We calculated the transverse speed of sound, mean nearest-neighbour distance and elastic constant C33 of 6 crystals that contain sulfur with PBEsol, using GPAW, and collected the results in this table.

| crystal | transverse speed of sound (km/s) | mean nearest-neighbour distance (Å) | C33 (GPa) |
|---|---|---|---|
| GaCuS2 (P4/mmm) | 3.1 | 2.463 | 189 |
| Ge2SnS3 (P3m1) | 2.5 | 2.646 | 59 |
| Ge2SnSe2S (P3m1) | 2.4 | 2.706 | 58 |
| Ir3Sn2S2 (R-3m) | 2.4 | 2.447 | 239 |
| Al2HgS4 (I-4) | 2.3 | 2.307 | 59 |
| Zn2TeS (R3m) | 2.3 | 2.397 | 116 |

There is a general tendency here: the mean nearest-neighbour distance is mostly larger where the transverse speed of sound is higher. Compare GaCuS2 with Ge2SnSe2S. Although the transverse speed of sound of GaCuS2 is higher (3.1 km/s against 2.4 km/s), its mean nearest-neighbour distance is smaller, at 2.463 Å against 2.706 Å.